Table: Fermi velocity, mean nearest-neighbour distance and formation energy of crystals of space group Immm

Entries: 7 crystals of space group Immm. Columns: Fermi velocity, mean nearest-neighbour distance and formation energy, as calculated with PBEsol in Quantum ESPRESSO 7.5. Only the mean atomic mass is not computed here. It is derived from the formula.

| crystal | mean Fermi velocity (×10⁵ m/s) | mean nearest-neighbour distance (Å) | mean atomic mass (u) | formation energy (eV/atom) |
|---|---|---|---|---|
| MnFe2Co | 2.8 | 2.417 | 56 | 0.05 |
| VNi2 | 3.5 | 2.487 | 56 | -0.26 |
| Ni2Au | 2.2 | 2.523 | 105 | 0.11 |
| HfTaSi2 | 6.5 | 2.623 | 104 | -0.42 |
| WMo3 | 7.3 | 2.711 | 118 | -0.01 |
| PdPt2 | 3.3 | 2.751 | 166 | -0.02 |
| AgAu2 | 12.2 | 2.854 | 167 | -0.05 |

Crystals with a higher mean atomic mass mostly have a larger mean nearest-neighbour distance. Ni2Au and HfTaSi2 run against this: Ni2Au has the higher mean atomic mass (105 u against 104 u), yet its mean nearest-neighbour distance is smaller, 2.523 Å against 2.623 Å.